# Crystals that contain lithium: volume per atom and elastic constant C33

We ran SevenNet-0+D3(BJ) calculations in SevenNet on 8 crystals that contain lithium, and what you see in the table are the resulting volume per atom and elastic constant C33.

| crystal | structure | volume per atom (Å³) | C33 (GPa) |
|---|---|---|---|
| KLiTaNbS6 | R3 | 21.5 | 57.5 |
| BaLiGaF6 | P-31c | 14.9 | 79.4 |
| KLiBi2O6 | R3 | 13.9 | 140.8 |
| KLiNb2O6 | R3 | 12.6 | 183.8 |
| LiBiO3 | R-3c | 12.3 | 130.6 |
| LiNbO3 | R3c | 10.8 | 193.4 |
| LiTaO2 | P6_3/mmc | 9.5 | 255.0 |
| Li8GeO6 | R-3 | 7.9 | 193.2 |

- For elastic constant C33, the two ends are LiTaO2 at 255.0 GPa and KLiTaNbS6 at 57.5 GPa.
- Now compare elastic constant C33 with volume per atom: crystals with a higher elastic constant C33 mostly have a smaller volume per atom.
- Against the trend, KLiBi2O6 has a higher elastic constant C33 than LiBiO3, 140.8 GPa against 130.6 GPa, and a volume per atom that is larger, 13.9 Å³ against 12.3 Å³.

It is worth keeping in mind that some of these crystals exist only on paper. The calculations say nothing about whether each one can actually be made.